Point defects in crystals that contain molybdenum compared by maximum gap near the Fermi level and defect formation energy

For 12 point defects in crystals that contain molybdenum we have calculated the maximum gap near the Fermi level and defect formation energy with PBEsol, using the unnamed plane-wave code, and the results are collected in the following table.

\begin{tabular}{lrrrr}
\hline
crystal & crystal structure & defect & max. gap near the Fermi level (eV) & defect formation energy (eV) \\
\hline
WMoO6 & P4/nmm & O vacancy (next to 1 W), cell of 31 atoms & 0.32 & 2.33 \\
WMoS4 & – & S-on-W antisite, sheet, cell of 36 atoms & 0.64 & 6.02 \\
MoTe4Br & – & Mo vacancy, sheet, cell of 35 atoms & 0.82 & 2.40 \\
MoPbO4 & I4\_1/a & Mo interstitial, cell of 25 atoms & 0.82 & 1.95 \\
W2MoS6 & – & S vacancy (next to 2 Mo and 1 W), sheet, cell of 26 atoms & 1.03 & 3.01 \\
CaMo2PbO8 & I-4 & Ca-on-Mo antisite (site 2 of 2), cell of 24 atoms & 1.15 & 4.47 \\
MoO3 & Pnna & O interstitial, cell of 33 atoms & 1.33 & 3.99 \\
Mo5Te2Se8 & – & Te-on-Se antisite (site 4 of 8), sheet, cell of 30 atoms & 1.45 & 0.70 \\
LiGaMo2O8 & P-1 & O vacancy (site 6 of 8), cell of 23 atoms & 1.52 & 4.73 \\
WMo2S6 & – & Mo-on-W antisite, sheet, cell of 36 atoms & 1.75 & -0.17 \\
Ba3SrMo4O16 & P1 & O vacancy (site 2 of 16), cell of 23 atoms & 2.59 & 5.17 \\
Na2MoO4 & spinel & O vacancy, cell of 27 atoms & 2.64 & 5.16 \\
\hline
\end{tabular}

The maximum gap near the Fermi level is largest for the O vacancy in Na2MoO4, where it reaches 2.64 eV, and smallest for the O vacancy in WMoO6, where it comes to 0.32 eV. The maximum gap near the Fermi level does not appear to follow the defect formation energy in any clear way across this table. We treat the defects as neutral, with energies that refer to exchanging atoms with the pure elements.